Films that contain mercury and their calculated band gap, ionisation energy and electron affinity

For this part of the work we calculated the band gap, ionisation energy and electron affinity of 7 films that contain mercury, using HISS as implemented in the unnamed plane-wave code, and the results are collected in the table below. The geometries entering these calculations come from an earlier relaxation with HSE06.

```
crystal            crystal structure    film  band gap (eV)  ionisation energy (eV)  electron affinity (eV)
MgHgTe2(110)                   I-42d   6.8 Å            2.5                    6.02                   3.481
Mg2CdHgTe4(11-20)               P3m1  11.4 Å            2.4                    6.03                   3.624
InHgPSe(11-20)                   R3m   8.4 Å            2.0                    6.11                   4.112
Cd3Hg2SeS4(100)                I-4m2   4.2 Å            2.6                    6.29                   3.671
CdHg2Se2S(100)                Cmc2_1  19.2 Å            1.5                    6.38                   4.864
Zn3Hg2Se5(100)                  Imm2   6.2 Å            2.5                    6.38                   3.879
AlAgHg2S4(100)                 I-42m   8.6 Å            2.9                    7.33                   4.399
```

Among these crystals, CdHg2Se2S(100) has the largest electron affinity, at 4.864 eV, while MgHgTe2(110) has the smallest, at 3.481 eV. There is a general tendency for the electron affinity to be larger where the ionisation energy is higher, even if not every crystal follows it. The comparison between Cd3Hg2SeS4(100) and InHgPSe(11-20) runs the other way. Although the ionisation energy of Cd3Hg2SeS4(100) is higher, at 6.29 eV against 6.11 eV, its electron affinity is smaller, at 3.671 eV against 4.112 eV. The 3 crystals that contain sulfur have a mean electron affinity of 4.311 eV, against 3.774 eV for the remaining ones.